For 13 crystals that contain tungsten, the mean nearest-neighbour distance, shear modulus and elastic constant C11 given here come from PBE calculations run in VASP 6.6.1. The formula alone fixes the mean atomic mass, so this column is not a computed result.

```
crystal,structure,mean atomic mass (u),mean nearest-neighbour distance (Å),shear modulus (GPa),C11 (GPa)
HfWC,P3m1,125,2.19,118,419
WMo3N4,P-6m2,66,2.16,219,618
RuWMo2,Heusler,119,2.72,86,362
WN,WC type,99,2.21,164,641
ZrWN,P3m1,96,2.18,117,398
WO2,rutile,72,1.98,152,430
Al5W,P6_322,53,2.76,101,247
RhW,P4/mmm,143,2.75,156,601
ZrWTe8,P422,130,2.87,20,74
Ta2OsW,Heusler,184,2.78,133,488
TaWC2,P4/mmm,97,2.21,204,605
CoRu2W,P4/mmm,111,2.67,161,450
WMoSi2Ge2,P4mm,80,2.64,156,358
```

Among these crystals, the highest shear modulus belongs to WMo3N4 and the lowest shear modulus to ZrWTe8. Where the elastic constant C11 is higher, the shear modulus is mostly higher too. HfWC and WMoSi2Ge2 go against this tendency: HfWC has the higher elastic constant C11 (419 GPa against 358 GPa), yet its shear modulus is lower (118 GPa against 156 GPa).